# Results for magnesium vacancies in crystals that contain nitrogen: maximum atomic spin moment, outward shift of the neighbours and gap between filled and empty levels

We calculated maximum atomic spin moment, outward shift of the neighbours and gap between filled and empty levels for 7 magnesium vacancies in crystals that contain nitrogen. The method was PBEsol and the program was VASP. The results are collected in the table below.

```
crystal     crystal structure                                                                   defect  max. spin moment of an atom (μB)  mean outward shift of neighbours (Å)  gap between filled and empty levels (eV)
LiMgN                    Pnma                                             Mg vacancy, cell of 23 atoms                              0.26                                −0.010                                     0.000
Mg2SiGeN4                 I-4                               Mg vacancy (site 2 of 2), cell of 39 atoms                              0.27                                 0.136                                     0.000
MgSiN2                 Pna2_1                                             Mg vacancy, cell of 31 atoms                              0.28                                 0.157                                     0.000
Mg2NCl                   R-3m                                             Mg vacancy, cell of 27 atoms                              0.30                                 0.161                                     0.136
Mg4Si3SnN8                P-4                               Mg vacancy (site 3 of 3), cell of 31 atoms                              0.30                                 0.125                                     0.000
Mg2SiSnN4                 I-4                               Mg vacancy (site 1 of 2), cell of 31 atoms                              0.31                                 0.186                                     0.000
MgGeN2                   P3m1  Mg vacancy, −2.25% biaxial strain in the (0001) plane, cell of 35 atoms                              0.39                                −0.043                                     0.097
```

Knowing the outward shift of the neighbours of a crystal here tells us little about its maximum atomic spin moment. The two are not clearly related. Of the crystals in the table, 4 contain silicon. These have a mean outward shift of the neighbours of 0.151 Å. The other crystals have a mean of 0.036 Å. The largest outward shift of the neighbours in this set belongs to the Mg vacancy in Mg2SiSnN4, and the smallest outward shift of the neighbours belongs to the Mg vacancy in MgGeN2. Their values are 0.186 Å and −0.043 Å.